### Computed Young's modulus, minimum optical phonon frequency and elastic constant C13 for crystals that contain gallium

The table below lists the Young's modulus, minimum optical phonon frequency and elastic constant C13 of 13 crystals that contain gallium, calculated with SevenNet-l3i5 in SevenNet. The mean atomic mass in the table is not a calculated result but follows directly from the chemical formula.

| crystal | structure | Young's modulus (GPa) | mean atomic mass (u) | min. optical phonon at Γ (cm⁻¹) | C13 (GPa) |
|---|---|---|---|---|---|
| Al2GaInSe6 | R3 | 30 | 71 | 29.0 | 30.46 |
| AlGaBi2 | P3m1 | 31 | 129 | 31.1 | 28.04 |
| YGaTl | P-62m | 33 | 121 | 34.6 | 57.27 |
| GaPd3BiS2 | R-3m | 45 | 95 | -53.2 | 38.43 |
| GaCuSO | P3m1 | 49 | 45 | 54.1 | 60.53 |
| Al3GaSe6 | R-3 | 58 | 62 | 65.7 | 25.00 |
| GaInS2 | P4/mmm | 59 | 62 | 63.1 | 36.44 |
| AlGa3Sb2As2 | P-4m2 | 61 | 79 | 53.9 | 40.20 |
| GaInAsN | R3m | 71 | 68 | 66.5 | 42.18 |
| Ga2InSbN4 | P-42m | 95 | 54 | 110.5 | 123.36 |
| Ga2CO | R3m | 152 | 42 | 109.2 | 62.79 |
| ScGaIn2O6 | P-6m2 | 163 | 44 | 74.4 | 99.29 |
| GaInN2 | P3m1 | 167 | 53 | 108.9 | 81.68 |

The table shows a tendency for the Young's modulus to be higher in crystals whose elastic constant C13 is higher. The comparison of YGaTl with GaInS2 departs from the trend: the elastic constant C13 is 57.27 GPa for YGaTl and 36.44 GPa for GaInS2, but the Young's modulus is 33 GPa and 59 GPa, so YGaTl has the lower value. Splitting the table by whether the crystals contain aluminium gives a mean elastic constant C13 of 30.93 GPa for those 4 and 66.89 GPa for the rest. Among these crystals, Ga2InSbN4 has the highest elastic constant C13, at 123.36 GPa, and Al3GaSe6 the lowest, at 25.00 GPa. Where the table shows a negative phonon frequency, the mode is imaginary. This implies that the structure is not a stable one as it stands. These calculations leave open whether every crystal listed can be made, and several exist only on paper.